For 17 crystals that contain cobalt, the maximum lasting d-shell moment and maximum instantaneous d-shell moment were calculated with PBEsol+DMFT in w2dynamics. The results are listed in the table below. All calculations used structures previously relaxed with r2SCAN. The DMFT results are for the paramagnetic state at 600 K. The mean atomic mass follows from the formula of each crystal and therefore does not depend on the calculations.

```
crystal      structure  max. lasting moment of a d shell (μB)  max. instantaneous moment of a d shell (μB)  mean atomic mass (u)
CoNiO2            R-3m                                   0.52                                         1.09                    37
AlCoGe        P4_2/mmc                                   0.11                                         1.31                    53
ZnCd2Co6Si3       Cmmm                                   0.18                                         1.32                    61
Co3NiSi3Ge          R3                                   0.08                                         1.33                    49
Al3CoNiRu         P3m1                                   0.20                                         1.34                    50
Al5Co2NiIr2       P2/m                                   0.22                                         1.34                    70
CoAuSn4         P4/mmm                                   0.16                                         1.36                   122
InCo3C           Pm-3m                                   0.32                                         1.45                    61
Ti2CoRuSb2         R3m                                   0.23                                         1.62                    83
FeCo2Ge        Heusler                                   2.57                                         2.76                    62
Al2InFe3Co6       Immm                                   2.59                                         2.79                    57
AlIn2Fe3Co6       Immm                                   2.64                                         2.82                    65
FeCoRuGe          R-3m                                   2.70                                         2.88                    72
CrCoGe        P6_3/mmc                                   2.93                                         3.31                    61
Mn2AlCo          F-43m                                   3.16                                         3.42                    49
MnAlCo2       P4_2/mmc                                   3.30                                         3.51                    50
Mn2AlCo4Ge      P4/mmm                                   3.37                                         3.56                    56
```

There is a general tendency for the maximum lasting d-shell moment to be larger where the maximum instantaneous d-shell moment is larger. Compare CoAuSn4 (maximum instantaneous d-shell moment 1.36 μB, maximum lasting d-shell moment 0.16 μB) with CoNiO2 (maximum instantaneous d-shell moment 1.09 μB, maximum lasting d-shell moment 0.52 μB). The maximum instantaneous d-shell moment is larger for CoAuSn4, but the maximum lasting d-shell moment is smaller, contrary to the tendency. The maximum lasting d-shell moment is largest for Mn2AlCo4Ge (3.37 μB) and smallest for Co3NiSi3Ge (0.08 μB). Among the 3 crystals that contain manganese, the maximum lasting d-shell moment averages 3.28 μB, and among the others it averages 1.10 μB.